# Band gaps computed for crystals that contain potassium

Table 1 gives calculated values of band gaps for 16 crystals that contain potassium. The calculations used PBEsol and were run in Quantum ESPRESSO 7.5. Before these calculations, all structures had been relaxed with PBE. The mean atomic mass requires no calculation beyond the formula of each crystal.

| crystal | structure | band gap (eV) | mean atomic mass (u) |
|---|---|---|---|
| KLaZr2O6 | I-42m | 3.6 | 46 |
| K4AgAuSb2 | C2/m | 1.0 | 88 |
| KPd2O3 | R-3m | 0.3 | 50 |
| KNaAu4 | P6_3mc | 0.0 | 142 |
| K2ZrAl2O6 | R-3m | 2.7 | 29 |
| K6TaNbO16 | C2 | 2.9 | 32 |
| K2AgSbCl6 | Fm-3m | 1.2 | 52 |
| K2ReI6 | Fm-3m | 0.7 | 114 |
| KLaHf2O6 | P4/mmm | 3.4 | 63 |
| KF | rock salt | 5.9 | 29 |
| KInTe2 | I4/mcm | 0.9 | 102 |
| K2ZrB2O6 | R-3m | 3.5 | 26 |
| KLiTa2O6 | Amm2 | 2.4 | 50 |
| KTlCl2 | P4/mmm | 2.8 | 79 |
| RbKMn2F6 | Fm-3m | 2.5 | 35 |
| KLaRu2Se6 | P4/mmm | 0.0 | 85 |

Crystals with a higher mean atomic mass tend to have a smaller band gap. One exception concerns KLaHf2O6 and RbKMn2F6. Of the two, KLaHf2O6 has the higher mean atomic mass, at 63 u compared with 35 u. Its band gap of 3.4 eV is nevertheless larger than the 2.5 eV found for RbKMn2F6. The mean band gap is 3.3 eV over the 3 crystals that contain zirconium. Over all other crystals it is 1.8 eV.